Band gaps computed for crystals that contain sulfur

The following table gives calculated band gaps for 11 crystals that contain sulfur. The calculations used G0W0@PBE and were carried out with VASP. Prior to these calculations, all structures had been relaxed using rev-vdW-DF2. Mean atomic masses are derived from the formulas and do not depend on the calculations.

| crystal | mean atomic mass (u) | band gap (eV) |
|---|---|---|
| HgPbS2 (R3m) | 117.98 | 1.208 |
| Mo4Se5S3 (Pm) | 72.90 | 1.147 |
| Mo2SeS3 (P3m1) | 61.18 | 1.134 |
| WMo3Te6SeS (Pm) | 112.36 | 0.889 |
| WMoTeSe2S (P3m1) | 99.57 | 0.886 |
| WMoTe2S2 (P3m1) | 99.85 | 0.870 |
| PbS (rock salt) | 119.63 | 0.739 |
| Sn4TeSe2S (Pm) | 99.06 | 0.711 |
| Ge3SnTeSeS2 (Pm) | 75.91 | 0.564 |
| Ge2SeS (Pm) | 64.07 | 0.271 |
| Sn4Sb3AsTe8S2 (Cm) | 111.11 | 0.181 |

The values of the band gap and of the mean atomic mass appear unrelated across these crystals.